# Work function and density of states near the Fermi level of films that contain ruthenium

Calculations with PBEsol in GPAW gave the work function and density of states near the Fermi level of 9 films that contain ruthenium, which are listed in the table.

| crystal | crystal structure | film | work function (eV) | DOS within 0.2 eV of the Fermi level (states/eV per atom) |
|---|---|---|---|---|
| CuRu(10-10) | R-3m | 5.3 Å | 4.792 | 1.5 |
| Ni2Ru3(001) | – | 9 Å, Ni at the surface | 4.828 | 1.3 |
| Ru3Re(0001) | P6_3/mmc | 4.3 Å | 5.051 | 1.2 |
| RuW2Mo(010) | – | 9 Å, Ru at the surface | 4.869 | 1.2 |
| TaRu(11-20) | R-3m | 8.7 Å | 4.105 | 1.1 |
| Pt2Ru3(001) | – | 9 Å, Pt at the surface | 5.463 | 1.1 |
| Al6Co2RhRu3(100) | P2/m | 6.2 Å | 4.830 | 0.9 |
| CuAgRu(100) | I4mm | 6.6 Å | 4.637 | 0.8 |
| RuWO4(100) | – | 10 Å, O at the surface | 5.566 | 0.6 |

Of all entries, RuWO4(100) had the largest work function, at 5.566 eV, and TaRu(11-20) the smallest, at 4.105 eV. The table showed no evident trend linking the density of states near the Fermi level to the work function.